Point defects in crystals that contain zirconium: substitution energy and density of states near the Fermi level

Here we compare 11 point defects in crystals that contain zirconium. For each one the table gives the substitution energy and density of states near the Fermi level. The values come from PBE calculations in CP2K.

| crystal | crystal structure | defect | substitution energy (eV) | DOS within 0.4 eV of the Fermi level (states/eV per atom) |
|---|---|---|---|---|
| ZrHfMo4 | F-43m | W-doped, cell of 24 atoms | 1.9 | 0.658 |
| ZrMo2 | cubic Laves | W-doped, cell of 24 atoms | 1.8 | 0.673 |
| Zr3Ti2Si3 | P6_3/mcm | W-doped, cell of 32 atoms | 1.6 | 0.639 |
| ZrWC | P3m1 | Mo-doped, cell of 27 atoms | 0.8 | 0.503 |
| Zr2HfCN2 | I4mm | Ti-doped, cell of 30 atoms | 0.6 | 0.257 |
| Zr4Pt3RuSi4 | Pm | As-doped, cell of 24 atoms | 0.3 | 0.464 |
| ZrSi2 | Cmcm | Hf-doped, cell of 30 atoms | 0.1 | 0.248 |
| Zr2NbMoC4 | C2/m | B-doped, cell of 32 atoms | 0.1 | 0.356 |
| Zr2BC | R-3m | Ta-doped, cell of 28 atoms | -0.3 | 0.364 |
| ZrHfTiN3 | P3m1 | Sc-doped, cell of 24 atoms | -0.7 | 0.342 |
| ZrWN2 | P-6m2 | Ta-doped, cell of 32 atoms | -2.1 | 0.389 |

As a rule, a higher density of states near the Fermi level comes with a higher substitution energy. The rule is a tendency, not a law. An exception is Ta-doped ZrWN2 against Ti-doped Zr2HfCN2: Ta-doped ZrWN2 has the higher density of states near the Fermi level of the two (0.389 states/eV per atom against 0.257 states/eV per atom), yet its substitution energy of -2.1 eV is lower than that of Ti-doped Zr2HfCN2 (0.6 eV). The 3 crystals that contain nitrogen have a mean substitution energy of -0.7 eV. The others have a mean of 0.8 eV.